The table below contains 12 crystals of space group P3m1, together with their shear modulus, mean nearest-neighbour distance and bulk modulus as calculated in the unnamed code with r2SCAN+D3(BJ).

\begin{tabular}{lrrr}
\hline
crystal & shear modulus (GPa) & mean nearest-neighbour distance (Å) & bulk modulus (GPa) \\
\hline
YScInN3 & 114.31 & 2.3105 & 191 \\
ScGaN2 & 62.32 & 1.9795 & 165 \\
ScInN2 & 49.71 & 2.1117 & 145 \\
Zn2Cd4TeS5 & 19.56 & 2.4520 & 62 \\
W4TeS7 & 43.69 & 2.4339 & 60 \\
WMoSeS3 & 41.62 & 2.4239 & 59 \\
WMoSe3S & 39.19 & 2.4872 & 55 \\
Mg4Hg2Te3Se3 & 13.07 & 2.6462 & 45 \\
GeSeS & 24.65 & 2.4665 & 39 \\
GeSnSe2S2 & 21.51 & 2.5508 & 36 \\
Al4TeSeS2 & 19.09 & 2.4348 & 31 \\
Ga4TeSe2S & 19.55 & 2.4513 & 31 \\
\hline
\end{tabular}

Crystals with a higher shear modulus tend to have a smaller mean nearest-neighbour distance. The tendency does not hold for every pair. For WMoSe3S, the shear modulus is higher than for Al4TeSeS2 (39.19 GPa and 19.09 GPa), but the mean nearest-neighbour distance is larger (2.4872 Å and 2.4348 Å). Of all crystals listed, Mg4Hg2Te3Se3 has the largest mean nearest-neighbour distance (2.6462 Å), while ScGaN2 has the smallest (1.9795 Å).